The table lists the formation energy and mean nearest-neighbour distance of 12 crystals that contain magnesium, calculated with PET-OMat-S in UPET. Unlike the other columns, the mean atomic mass follows directly from the formula.

| crystal | structure | formation energy (eV/atom) | mean atomic mass (u) | mean nearest-neighbour distance (Å) |
|---|---|---|---|---|
| Mg3TeSe2 | P3m1 | −1.11 | 60 | 2.6301 |
| MgAl | R-3m | 0.04 | 26 | 3.0066 |
| MgGaN | P4/nmm | −0.47 | 36 | 1.9649 |
| Mg2InTl | F-43m | 0.03 | 92 | 3.2220 |
| Mg2Ni | P6_222 | −0.17 | 36 | 2.6365 |
| MgCd5As4 | P-42m | −0.02 | 89 | 2.7689 |
| MgNiBi | half-Heusler | −0.18 | 97 | 2.7107 |
| MgTi11Si8 | P4/m | −0.71 | 39 | 2.5074 |
| SrCaMg4 | P6_3mc | −0.10 | 37 | 3.3130 |
| CaMg2Sn2S5 | I4/mmm | −1.10 | 49 | 2.6572 |
| MgCd3S4 | Cmmm | −0.73 | 61 | 2.6990 |
| Mg14ZnAl | Amm2 | 0.00 | 27 | 3.0812 |

Of all entries, SrCaMg4 reaches the largest mean nearest-neighbour distance (3.3130 Å), while MgGaN stays at the smallest (1.9649 Å). A higher formation energy tends to go with a larger mean nearest-neighbour distance. MgAl and SrCaMg4 go against this tendency: MgAl has the higher formation energy (0.04 eV/atom against −0.10 eV/atom), yet its mean nearest-neighbour distance is smaller (3.0066 Å against 3.3130 Å).